In a series of VASP 6.6.1 calculations with r2SCAN, the maximum atomic spin moment and gap between filled and empty levels were determined for 10 carbon-doped crystals, and the table summarizes the outcome.

| crystal | crystal structure | defect | max. spin moment of an atom (μB) | gap between filled and empty levels (eV) |
|---|---|---|---|---|
| Ge3Sn3N8 | P-6 | C-doped, cell of 28 atoms | 0.413 | 1.02 |
| Sr6AlGaN6 | P-6 | C-doped, cell of 28 atoms | 0.390 | 0.51 |
| ScAlGa4N6 | Cm | C-doped, cell of 36 atoms | 0.384 | 1.30 |
| Y2PF3 | Cmmm | C-doped, cell of 24 atoms | 0.364 | 1.10 |
| ZrBN2Cl | I-4m2 | C-doped, cell of 25 atoms | 0.344 | 1.35 |
| Ge5SnN8 | R-3m | C-doped, cell of 28 atoms | 0.330 | 0.00 |
| GaAlN2 | Cm | C-doped, cell of 24 atoms | 0.327 | 0.30 |
| YSc2N3 | I4/mmm | C-doped, cell of 30 atoms | 0.309 | 0.00 |
| AlIn3N4 | Pm | C-doped, cell of 32 atoms | 0.290 | 0.15 |
| InAlN2 | R3m | C-doped, cell of 28 atoms | 0.250 | 0.00 |

The calculated maximum atomic spin moment reaches its largest value for C-doped Ge3Sn3N8, namely 0.413 μB, and its smallest for C-doped InAlN2, namely 0.250 μB. The gap between filled and empty levels and the maximum atomic spin moment broadly rise together: crystals whose gap between filled and empty levels is larger usually also have a larger maximum atomic spin moment. Not all crystals follow the trend, as C-doped ZrBN2Cl and C-doped Ge3Sn3N8 show. The gap between filled and empty levels is larger for C-doped ZrBN2Cl (1.35 eV versus 1.02 eV), but the maximum atomic spin moment of C-doped ZrBN2Cl, 0.344 μB, is smaller than that of C-doped Ge3Sn3N8, 0.413 μB.